Below are the calculated minimum direct gaps of 18 crystals of three elements. The calculations used PBE+D3 as implemented in GPAW. Structural relaxation was carried out in advance with PBEsol, and the values were calculated for those structures. The mean atomic mass in the table comes from the formula of each crystal rather than from the calculations.

| crystal | minimum direct gap (eV) | mean atomic mass (u) |
|---|---|---|
| MgZn2O3 (Cm) | 1.6 | 34 |
| MgCdF4 (Cmmm) | 4.5 | 35 |
| Ga3As2P (Imm2) | 1.0 | 65 |
| Ga2AsP (I-42d) | 1.2 | 61 |
| Al5GaP6 (P31m) | 2.2 | 33 |
| BiAsO4 (I4_1/a) | 2.9 | 58 |
| GaAlSb2 (R3m) | 0.4 | 85 |
| Al3AsP2 (Imm2) | 1.6 | 36 |
| Al5GaSb6 (P31m) | 0.8 | 78 |
| Ga3AsP2 (Imm2) | 1.4 | 58 |
| InAgO2 (R-3m) | 1.1 | 64 |
| BAsO4 (I-4) | 5.0 | 25 |
| Mg3H2Cl4 (I4/mmm) | 3.8 | 24 |
| GaInO3 (R-3) | 1.9 | 47 |
| InAlN2 (Cm) | 1.2 | 42 |
| LiZnSb (P6_3mc) | 0.4 | 65 |
| GaInN2 (Pmc2_1) | 0.6 | 53 |
| GaAlN2 (P3m1) | 3.0 | 31 |

There is a general tendency for a higher mean atomic mass to go with a smaller minimum direct gap. The comparison of BiAsO4 with MgZn2O3 runs against the tendency: the mean atomic mass of BiAsO4 is higher (58 u against 34 u), whereas its minimum direct gap is larger (2.9 eV against 1.6 eV).

The comparison of Ga2AsP with GaInN2 also runs against the tendency. The mean atomic mass of Ga2AsP is higher (61 u versus 53 u), but its minimum direct gap is larger (1.2 eV versus 0.6 eV). Separating the table into crystals that contain antimony and those that do not gives mean minimum direct gaps of 0.5 eV for the 3 in the first group and 2.2 eV for the rest.